The table below lists the mean nearest-neighbour distance, density of states near the Fermi level, work function and surface energy of 15 films that contain molybdenum, all of which I calculated with PBEsol in VASP 6.6.1.

| crystal | crystal structure | film | mean nearest-neighbour distance (Å) | DOS within 0.2 eV of the Fermi level (states/eV per atom) | work function (eV) | surface energy (J/m²) |
|---|---|---|---|---|---|---|
| ZrMo2N3(010) | Cmc2_1 | 22.5 Å | 2.149 | 0.37 | 4.08 | 1.940 |
| TaMo2SbN2(110) | P4mm | 8.7 Å | 2.183 | 0.46 | 4.45 | 1.295 |
| HfMoP(10-10) | P-62m | 17.8 Å | 2.540 | 0.48 | 3.98 | 2.535 |
| WMoN2(11-20) | P-6m2 | 7.1 Å | 2.103 | 0.63 | 4.52 | 2.236 |
| Mo2N(10-11) | R-3m | 9.8 Å | 2.087 | 0.66 | 4.05 | 2.597 |
| WMo(110) | CsCl type | 13.3 Å | 2.671 | 0.68 | 4.78 | 3.348 |
| WMo2(10-10) | CdI2 type | 11.5 Å | 2.611 | 0.69 | 4.15 | 3.357 |
| TaMoN(100) | P4/nmm | 4.6 Å | 2.042 | 0.71 | 4.18 | 3.419 |
| Co2NiMo2Si4(11-20) | P3m1 | 3.7 Å | 2.275 | 0.79 | 4.62 | 2.091 |
| TaW2Mo3(010) | Cmm2 | 6.7 Å | 2.683 | 0.85 | 4.91 | 3.260 |
| Pd8Mo(110) | I4/mmm | 5.8 Å | 2.662 | 0.86 | 4.97 | 1.757 |
| Ta3Mo3N4(110) | P4mm | 4.3 Å | 2.083 | 0.88 | 3.64 | 2.187 |
| Ti2AlMo(110) | Heusler | 11.1 Å | 2.662 | 0.97 | 4.46 | 2.271 |
| NbW2Mo2(010) | Fmmm | 4.5 Å | 2.559 | 1.01 | 4.61 | 3.074 |
| TaW2Mo(001) | C2/c | 4.5 Å | 2.603 | 1.21 | 4.65 | 3.207 |

In general I found that a larger mean nearest-neighbour distance goes together with a larger work function, but not in every case. An example that breaks the pattern is HfMoP(10-10) compared with WMoN2(11-20). Its mean nearest-neighbour distance (2.540 Å) is larger than that of WMoN2(11-20) (2.103 Å), and still its work function (3.98 eV) is smaller than the 4.52 eV of WMoN2(11-20).

Likewise, WMo2(10-10) has a larger mean nearest-neighbour distance than Co2NiMo2Si4(11-20) (2.611 Å and 2.275 Å), while the work function I calculated for WMo2(10-10), 4.15 eV, is smaller than the 4.62 eV I got for Co2NiMo2Si4(11-20). For the 6 crystals that contain nitrogen, I got a mean work function of 4.15 eV, compared with 4.57 eV for all other crystals in the table.